Computed work function and density of states near the Fermi level: sheets that contain sulfur

We calculated the work function and density of states near the Fermi level for 11 sheets that contain sulfur and collected the results in the table below. The method was optB86b-vdW, and the program was VASP. All structures had been relaxed with PBE+D3(BJ) before we ran the calculations described here.

| crystal | form | work function (eV) | DOS within 0.2 eV of the Fermi level (states/eV per atom) |
|---|---|---|---|
| TaS2 | turned 180°, S over S | 6.09 | 0.753 |
| NbWSn2S8 | single layer | 6.07 | 0.377 |
| TiSnSe2S2 | 2 layers | 6.06 | 0.240 |
| MoSnS4 | single layer | 6.04 | 0.361 |
| TaWS4 | 2 layers | 6.03 | 0.449 |
| TaW3S8 | 2 layers | 5.88 | 0.315 |
| TaSnSe2S2 | 2 layers | 5.60 | 0.409 |
| HfTaTe2S2 | 2 layers | 4.81 | 0.510 |
| ReMoSe2S2 | 2 layers | 4.69 | 0.415 |
| ReMoS4 | 3 layers | 4.64 | 0.477 |
| ReMo3S8 | single layer | 4.53 | 0.286 |

The density of states near the Fermi level was highest for TaS2 at 0.753 states/eV per atom and lowest for TiSnSe2S2 at 0.240 states/eV per atom. We looked for a trend between the density of states near the Fermi level and the work function and did not find one in this table. Among the crystals, 5 contain tantalum. Their mean density of states near the Fermi level was 0.487 states/eV per atom, while the others had a mean density of states near the Fermi level of 0.359 states/eV per atom.